Results for films that contain barium: mean nearest-neighbour distance, work function and density of states near the Fermi level

Using VASP, the mean nearest-neighbour distance, work function and density of states near the Fermi level of 10 films that contain barium were calculated with PBEsol. The results are tabulated below.

| crystal | crystal structure | film | mean nearest-neighbour distance (Å) | work function (eV) | DOS within 0.2 eV of the Fermi level (states/eV per atom) |
|---|---|---|---|---|---|
| BaMgSi(100) | P4/nmm | 9.2 Å | 2.9011 | 2.552 | 0.274 |
| BaZn2Sn2(100) | – | 7 Å, Ba at the surface | 2.8829 | 3.896 | 0.411 |
| BaNi2As2(101) | I4/mmm | 3.8 Å | 2.4285 | 4.372 | 0.431 |
| BaAg2As2(100) | I4/mmm | 6.7 Å | 2.7319 | 3.610 | 0.445 |
| BaIr2B2(101) | I4/mmm | 7.4 Å | 2.2282 | 4.334 | 0.474 |
| BaHg(110) | CsCl type | 14.4 Å | 3.4545 | 2.567 | 0.799 |
| BaPtSb(11-20) | P-6m2 | 9.1 Å | 2.8333 | 3.534 | 0.823 |
| BaPb(100) | Cmcm | 7.9 Å | 3.3154 | 3.111 | 0.938 |
| RaBa2(110) | – | 11 Å, Ba at the surface | 4.2632 | 2.425 | 1.127 |
| BaLu2Zr(11-20) | P-6m2 | 5.2 Å | 3.2397 | 2.599 | 1.358 |

The largest mean nearest-neighbour distance in the table is found for RaBa2(110) (4.2632 Å), the smallest for BaIr2B2(101) (2.2282 Å). Where the mean nearest-neighbour distance is larger, the work function is usually smaller. An exception is seen for BaPb(100) and BaMgSi(100): BaPb(100) has the larger mean nearest-neighbour distance of the two (3.3154 Å against 2.9011 Å), yet its work function is larger (3.111 eV against 2.552 eV). A similar mean nearest-neighbour distance, 2.9011 Å for BaMgSi(100) and 2.8829 Å for BaZn2Sn2(100), is accompanied by a clearly different work function: 2.552 eV and 3.896 eV respectively.